### Summary of band gaps for crystals that contain oxygen

Listed below are 16 crystals that contain oxygen together with their band gaps. These values were obtained from PBEsol calculations in Quantum ESPRESSO. All crystal structures had been relaxed with PBE before the present calculations were made. The mean atomic mass is included for reference. It is determined by the formula, not by the calculations.

```
crystal             structure  band gap (eV)  mean atomic mass (u)
Pb2ClOF                  Cmme          2.519                 96.97
Ba4Br6O                P6_3mc          4.056                 94.98
CaZr8Pb7O24             Pm-3m          2.427                 65.11
Ba2HfTiO6                Pmm2          2.360                 59.70
La2ZnO4                  Cmce          2.177                 58.17
TaNbO4                P-42_1m          0.000                 56.31
YTaO4                   P-4m2          2.352                 55.64
LaTiTaO6                 P312          3.428                 51.52
WMoO6                    Pmm2          0.179                 46.97
Sr3Zr2O7               I4/mmm          3.142                 46.44
Sr2TiRuO6              P4/mbm          0.000                 42.02
Na2WO4                 spinel          4.844                 41.97
Sr2MnCoO6              P4/mmm          0.000                 38.51
YAlO3        cubic perovskite          2.786                 32.78
YAlO3                    R-3c          4.997                 32.78
Cu2H2SO                    Pm          0.000                 29.53
```

The mean atomic mass is nearly the same for WMoO6 and Sr3Zr2O7 (46.97 u and 46.44 u), but their band gaps differ clearly, at 0.179 eV and 3.142 eV. The values of band gap do not follow those of mean atomic mass in any recognizable pattern here.